This table lists the density of states near the Fermi level and minimum optical phonon frequency of 16 crystals of space group P6/mmm, which I calculated with PBEsol in VASP 6.6.1.

```json
[
  {"crystal": "NiC6", "DOS within 0.2 eV of the Fermi level (states/eV per atom)": 0.064, "min. optical phonon at Γ (cm⁻¹)": -139},
  {"crystal": "HfB2", "DOS within 0.2 eV of the Fermi level (states/eV per atom)": 0.098, "min. optical phonon at Γ (cm⁻¹)": 452},
  {"crystal": "HfTiB4", "DOS within 0.2 eV of the Fermi level (states/eV per atom)": 0.125, "min. optical phonon at Γ (cm⁻¹)": 229},
  {"crystal": "MgB2", "DOS within 0.2 eV of the Fermi level (states/eV per atom)": 0.232, "min. optical phonon at Γ (cm⁻¹)": 341},
  {"crystal": "LiCu2", "DOS within 0.2 eV of the Fermi level (states/eV per atom)": 0.295, "min. optical phonon at Γ (cm⁻¹)": -87},
  {"crystal": "BaAu2", "DOS within 0.2 eV of the Fermi level (states/eV per atom)": 0.336, "min. optical phonon at Γ (cm⁻¹)": 50},
  {"crystal": "InAg", "DOS within 0.2 eV of the Fermi level (states/eV per atom)": 0.357, "min. optical phonon at Γ (cm⁻¹)": 38},
  {"crystal": "Li2LaAl3", "DOS within 0.2 eV of the Fermi level (states/eV per atom)": 0.394, "min. optical phonon at Γ (cm⁻¹)": 112},
  {"crystal": "BaGa5", "DOS within 0.2 eV of the Fermi level (states/eV per atom)": 0.469, "min. optical phonon at Γ (cm⁻¹)": 64},
  {"crystal": "CaHg2", "DOS within 0.2 eV of the Fermi level (states/eV per atom)": 0.491, "min. optical phonon at Γ (cm⁻¹)": 43},
  {"crystal": "NbAl2", "DOS within 0.2 eV of the Fermi level (states/eV per atom)": 0.582, "min. optical phonon at Γ (cm⁻¹)": 107},
  {"crystal": "HfP2", "DOS within 0.2 eV of the Fermi level (states/eV per atom)": 0.636, "min. optical phonon at Γ (cm⁻¹)": 108},
  {"crystal": "TaAl2", "DOS within 0.2 eV of the Fermi level (states/eV per atom)": 0.638, "min. optical phonon at Γ (cm⁻¹)": 111},
  {"crystal": "LaGe2", "DOS within 0.2 eV of the Fermi level (states/eV per atom)": 0.688, "min. optical phonon at Γ (cm⁻¹)": 26},
  {"crystal": "Hf", "DOS within 0.2 eV of the Fermi level (states/eV per atom)": 0.818, "min. optical phonon at Γ (cm⁻¹)": 66},
  {"crystal": "Ta", "DOS within 0.2 eV of the Fermi level (states/eV per atom)": 1.040, "min. optical phonon at Γ (cm⁻¹)": -114}
]
```

Knowing the density of states near the Fermi level of a crystal in this table tells little about its minimum optical phonon frequency. Of all the crystals here, Ta has the highest density of states near the Fermi level (1.040 states/eV per atom) and NiC6 the lowest density of states near the Fermi level (0.064 states/eV per atom). I split the table into the 3 crystals that contain boron and the others. The mean density of states near the Fermi level is 0.152 states/eV per atom for the first group and 0.524 states/eV per atom for the second. I list imaginary phonon frequencies as negative numbers. Where one appears, the structure is not stable in the form given.